# Crystals of three elements: elastic constant C11, elastic constant C44, density of states near the Fermi level and elastic constant C12

This page collects calculated elastic constant C11, elastic constant C44, density of states near the Fermi level and elastic constant C12 for 11 crystals of three elements. The calculations used vdW-DF-C09 in SIESTA.

| crystal | C11 (GPa) | C44 (GPa) | DOS within 0.2 eV of the Fermi level (states/eV per atom) | C12 (GPa) |
|---|---|---|---|---|
| BaTaO3 (cubic perovskite) | 379 | 80.32 | 0.2 | 102.7 |
| MgCdAg2 (Heusler) | 97 | 63.79 | 0.3 | 80.6 |
| LiMg2Ga (Heusler) | 56 | 40.11 | 0.3 | 33.6 |
| ZrSnTe4 (P-3m1) | 70 | 5.98 | 0.4 | 20.7 |
| ReSnS4 (P-6m2) | 156 | 14.02 | 0.4 | 100.4 |
| Ti3NbN4 (Pm-3m) | 712 | 151.40 | 0.4 | 106.1 |
| BaPbO3 (cubic perovskite) | 232 | 54.06 | 0.5 | 44.1 |
| NiAuBi2 (P-3m1) | 126 | 38.27 | 0.5 | 80.0 |
| MgScAg2 (Heusler) | 113 | 52.81 | 0.7 | 74.3 |
| NiRuBi2 (P-3m1) | 149 | 66.22 | 0.7 | 90.7 |
| Ni2CN (P4/mmm) | 403 | 66.13 | 0.8 | 277.6 |

Crystals with a higher elastic constant C12 mostly have a higher elastic constant C11 as well. An example against the trend: MgCdAg2 has an elastic constant C12 of 80.6 GPa, BaPbO3 one of 44.1 GPa. The elastic constant C11 of MgCdAg2 is 97 GPa, which is lower than 232 GPa for BaPbO3. Averaged over the 3 crystals that contain magnesium, the elastic constant C11 is 89 GPa. For the rest it is 278 GPa.